Crystals of space group P6_3mc: computed band gap and maximum atomic spin moment

For 7 crystals of space group P6_3mc, band gap and maximum atomic spin moment were calculated with r2SCAN in VASP 6.6.1. The table sums up what came out. The crystal structures had been relaxed beforehand with PBE. The mean atomic mass in the table is not a calculated result. It follows directly from the formula.

| crystal | band gap (eV) | max. spin moment of an atom (μB) | mean atomic mass (u) |
|---|---|---|---|
| Li2MnMo3O8 | 0.773 | 4.5 | 35 |
| LiFeO2 | 0.712 | 4.1 | 24 |
| Li2V3MnO8 | 0.223 | 4.2 | 25 |
| CaMnS3 | 0.000 | 3.1 | 38 |
| SrMnS3 | 0.000 | 3.1 | 48 |
| Li2MnCr3O8 | 0.000 | 3.2 | 25 |
| MnPbS3 | 0.000 | 3.1 | 72 |

Sorting by band gap mostly sorts by maximum atomic spin moment as well: crystals with a larger band gap generally show a larger maximum atomic spin moment. The trend breaks for LiFeO2 and Li2V3MnO8. With 0.712 eV against 0.223 eV, the band gap of LiFeO2 is larger, while its maximum atomic spin moment of 4.1 μB is smaller than the 4.2 μB of Li2V3MnO8. Taking the 3 crystals that contain sulfur as one group, their mean maximum atomic spin moment is 3.1 μB, while the rest of the table averages 4.0 μB.